### Crystals that contain titanium: minimum direct gap and volume per atom

The table lists the minimum direct gap and volume per atom of 12 crystals that contain titanium. All values were calculated with r2SCAN+D3(BJ) in VASP.

```
crystal             minimum direct gap (eV)  volume per atom (Å³)
TiP2O6F2 (P-3m1)                      2.818                12.445
TiN2O6F2 (P-3m1)                      1.669                10.744
TiCl2F2 (Cmmm)                        1.610                22.459
Hf2TiS6 (P-3m1)                       0.739                21.173
TiS2 (P6_3mc)                         0.618                19.363
Hf2TiSe3S3 (Cm)                       0.557                22.666
TiSnSe4 (P-3m1)                       0.447                24.213
Zr2TiSe6 (C2/m)                       0.438                24.308
ZrHf2TiSe8 (P-3m1)                    0.435                24.405
Zr2HfTiSe8 (P2/m)                     0.426                24.506
HfTiSe2S2 (P2/m)                      0.409                22.073
Hf2TiSe6 (C2/m)                       0.269                24.070
```

There is an inverse tendency between minimum direct gap and volume per atom. Crystals with a larger minimum direct gap mostly show a smaller volume per atom. The trend does not hold for TiSnSe4 and HfTiSe2S2. TiSnSe4 has a larger minimum direct gap than HfTiSe2S2 (0.447 eV and 0.409 eV). Its volume per atom of 24.213 Å³ is still larger than the 22.073 Å³ of HfTiSe2S2. The volume per atom of Zr2HfTiSe8 is the largest in this set, at 24.506 Å³. At the other end, TiN2O6F2 has a volume per atom of 10.744 Å³. 3 crystals in the table contain fluorine. Their mean volume per atom is 15.216 Å³. The remaining crystals average 22.975 Å³.